The table lists the band gaps of 14 crystals of two elements, calculated with TASK in GPAW. The geometries had been relaxed with a different method, PBE+D3(BJ), prior to these calculations. Unlike the other columns, the mean atomic mass was obtained from the formula alone.

| crystal | structure | mean atomic mass (u) | band gap (eV) |
|---|---|---|---|
| Sb2Te3 | R-3m | 125.26 | 0.00 |
| Sb2S3 | R-3m | 67.94 | 0.80 |
| As2Se3 | C2/m | 77.35 | 0.81 |
| MoSe2 | P6_3/mmc | 84.63 | 1.04 |
| HfSe2 | CdI2 type | 112.14 | 1.09 |
| WS2 | P6_3/mmc | 82.65 | 1.18 |
| As2S3 | C2/m | 49.20 | 1.19 |
| ZrS2 | CdI2 type | 51.78 | 1.37 |
| InS | R3m | 73.44 | 1.84 |
| SnS2 | CdI2 type | 60.94 | 1.96 |
| SeCl4 | P2_12_12_1 | 44.15 | 2.86 |
| ZrCl4 | P2/c | 46.60 | 4.58 |
| HfCl4 | P2/c | 64.06 | 5.07 |
| CdCl2 | R-3m | 61.10 | 5.40 |

As a tendency, the band gap was smaller for crystals with a higher mean atomic mass. Against this tendency, the band gap of HfCl4 (5.07 eV) was larger than that of As2S3 (1.19 eV), even though its mean atomic mass was higher (64.06 u against 49.20 u). At 5.40 eV, CdCl2 showed the largest band gap of the table. Sb2Te3 showed the smallest band gap, at 0.00 eV. The mean atomic mass of SnS2 (60.94 u) was close to that of CdCl2 (61.10 u). Their band gap, however, was clearly different, at 1.96 eV and 5.40 eV.